The workflow computed ionisation energy, mean nearest-neighbour distance and minimum direct gap for 12 sheets that contain bromine. It used LDA as the method and GPAW 26.7.0 as the program. The results are collected in the following table.

| crystal | form | ionisation energy (eV) | mean nearest-neighbour distance (Å) | minimum direct gap (eV) |
|---|---|---|---|---|
| PbBr2 | single layer | 7.025 | 2.99 | 3.0 |
| GaSBr | single layer | 6.375 | 2.43 | 1.4 |
| ZnCd3Br8 | single layer | 7.183 | 2.66 | 3.3 |
| TiBr2 | single layer | 4.510 | 2.55 | 0.4 |
| LuSBr | single layer | 6.791 | 2.64 | 2.6 |
| SbSBr | single layer | 6.038 | 2.73 | 0.7 |
| CuBr | single layer | 5.410 | 2.43 | 1.6 |
| HfBr2 | single layer | 4.366 | 2.70 | 0.8 |
| BiSBr | single layer | 6.746 | 2.80 | 1.7 |
| ZrBr2 | single layer | 4.467 | 2.70 | 0.6 |
| ZnBr2 | single layer | 7.031 | 2.56 | 3.6 |
| CdBr2 | parallel, Br over a deeper Br | 7.222 | 2.73 | 3.0 |

The highest ionisation energy in the table is that of CdBr2, 7.222 eV. The lowest is that of HfBr2, 4.366 eV. The minimum direct gap and the ionisation energy mostly rise together. Where the minimum direct gap is larger, the ionisation energy is usually higher too. The tendency does not hold for every pair. For HfBr2, the minimum direct gap is larger than for TiBr2 (0.8 eV and 0.4 eV), but the ionisation energy is lower (4.366 eV and 4.510 eV). A further exception concerns ZnBr2 and CdBr2. Of the two, ZnBr2 has the larger minimum direct gap: 3.6 eV compared with 3.0 eV. Yet the ionisation energy of ZnBr2 is lower than that of CdBr2: 7.031 eV compared with 7.222 eV.